Electron affinity, ionisation energy and band gap of films with (001) faces

The table lists electron affinity, ionisation energy and band gap for 9 films with (001) faces. All values were calculated with LDA in GPAW. The crystal structures were relaxed beforehand with PBEsol, a different method.

| crystal | crystal structure | film | electron affinity (eV) | ionisation energy (eV) | band gap (eV) |
|---|---|---|---|---|---|
| CaCl2(001) | – | 10 Å, Ca at the surface | 2.105 | 7.0 | 4.857 |
| MgWO4(001) | P2/c | 9.9 Å | 4.362 | 7.5 | 3.119 |
| HfO2(001) | rutile | 8.0 Å | 2.555 | 5.6 | 3.039 |
| HfSO(001) | P2_13 | 5.6 Å | 3.548 | 6.1 | 2.512 |
| AlGaO3(001) | C2/m | 11.1 Å | 5.118 | 7.0 | 1.871 |
| NaSb(001) | P2_1/c | 5.5 Å | 2.724 | 3.9 | 1.153 |
| Bi2Se3(001) | Pnma | 11.4 Å | 4.589 | 5.6 | 1.036 |
| PbTe(001) | – | 10 Å, Pb at the surface | 3.864 | 4.6 | 0.766 |
| Sn2PbTe3(001) | – | 10 Å, Sn at the surface | 4.080 | 4.4 | 0.368 |

A larger band gap mostly goes with a higher ionisation energy. HfO2(001) does not follow this. Its band gap is larger than that of AlGaO3(001), 3.039 eV against 1.871 eV. Yet its ionisation energy is lower: 5.6 eV against 7.0 eV. NaSb(001) and PbTe(001) form a further exception. NaSb(001) has the larger band gap (1.153 eV, with 0.766 eV for PbTe(001)). Its ionisation energy is nevertheless lower (3.9 eV, with 4.6 eV for PbTe(001)). The ionisation energy is highest for MgWO4(001) (7.5 eV) and lowest for NaSb(001) (3.9 eV).